**Table of Poisson's ratio and density for crystals of space group P4/mmm**

For 17 crystals of space group P4/mmm, the Poisson's ratio and density given here were calculated with SevenNet-l3i5, using SevenNet 0.13.0.

```
crystal    Poisson's ratio  density (g/cm³)
Cs2TaNbO6            0.242              7.3
GeSnTe2              0.248              6.1
Sr2TaFeO6            0.257              6.4
Mg2TeS               0.263              3.9
CaSn2PbO6            0.273              7.0
Ba2TaRuO6            0.298              7.9
GaInSe2              0.308              5.9
MnCdTe2              0.309              6.5
TiInP2               0.310              5.0
Sc2TiAlO6            0.314              4.1
Mn2Ni5Pt             0.330             10.3
Ti2MnIr              0.360              9.8
TaCo2Ir              0.368             15.4
TiAl6W               0.374              5.3
NbNi2Rh              0.379              9.7
BaAl4Si3             0.400              3.2
NiRuSi2              0.404              7.4
```

The Poisson's ratio does not follow the density in any clear way here.